## A table of mean nearest-neighbour distances for crystals of space group P4/mmm that contain iridium

For 13 crystals of space group P4/mmm that contain iridium, the mean nearest-neighbour distances given below were calculated with r2SCAN in the unnamed plane-wave code. The mean atomic mass is not a calculated result but follows directly from the chemical formula.

| crystal | mean atomic mass (u) | mean nearest-neighbour distance (Å) |
|---|---|---|
| In2Ir | 140.6 | 2.80 |
| Mn2PdIr | 102.1 | 2.67 |
| NiIrSn4 | 121.0 | 2.71 |
| Pt3Ir | 194.4 | 2.73 |
| IrW | 188.0 | 2.76 |
| IrRuSi4 | 67.6 | 2.44 |
| MnIr | 123.6 | 2.65 |
| CuIr2W | 158.0 | 2.65 |
| TaCo2Ir | 122.8 | 2.62 |
| Mn6NiIrN2 | 60.9 | 2.00 |
| K2IrMoO6 | 46.2 | 2.09 |
| NiIr3 | 158.8 | 2.61 |
| NbCu2Ir | 103.1 | 2.62 |

Crystals with a larger mean nearest-neighbour distance tend to have a higher mean atomic mass as well. One departure from this trend concerns Mn2PdIr and NiIr3. Although the mean nearest-neighbour distance of Mn2PdIr is larger (2.67 Å versus 2.61 Å), its mean atomic mass is lower (102.1 u versus 158.8 u). The mean nearest-neighbour distance is 2.71 Å for NiIrSn4 and 2.73 Å for Pt3Ir, nearly equal, whereas the mean atomic mass is clearly different at 121.0 u and 194.4 u respectively. The mean nearest-neighbour distance ranges from 2.00 Å for Mn6NiIrN2 to 2.80 Å for In2Ir.